In this example, SIESTA and AM05 were used to calculate the maximum zone-centre phonon frequency without LO shift and mean nearest-neighbour distance for 9 crystals of three elements, and the results are collected in the table below.

| crystal | structure | max. phonon at Γ, no LO shift (cm⁻¹) | mean nearest-neighbour distance (Å) |
|---|---|---|---|
| CoSbO3 | P4mm | 623 | 1.94 |
| MgBi2O6 | C2/m | 593 | 2.06 |
| RbIO4 | F-43m | 780 | 2.12 |
| AlGaCo2 | P4/mmm | 376 | 2.46 |
| LiPtSi | half-Heusler | 435 | 2.47 |
| LaFe2As2 | I4/mmm | 326 | 2.48 |
| GaCu6Sb | Pmm2 | 243 | 2.56 |
| Cd2TeSe | R3m | 180 | 2.70 |
| PbClF | P4/nmm | 284 | 2.73 |

Among these crystals, PbClF has the largest mean nearest-neighbour distance (2.73 Å). The smallest value, 1.94 Å, is found for CoSbO3. One trend stands out: when the maximum zone-centre phonon frequency without LO shift is higher, the mean nearest-neighbour distance is in most cases smaller. Looking closely, RbIO4 and CoSbO3 do not fit the pattern. The maximum zone-centre phonon frequency without LO shift is 780 cm⁻¹ for RbIO4 and 623 cm⁻¹ for CoSbO3, while the mean nearest-neighbour distance is 2.12 Å for RbIO4 and 1.94 Å for CoSbO3, so the mean nearest-neighbour distance of RbIO4 is larger.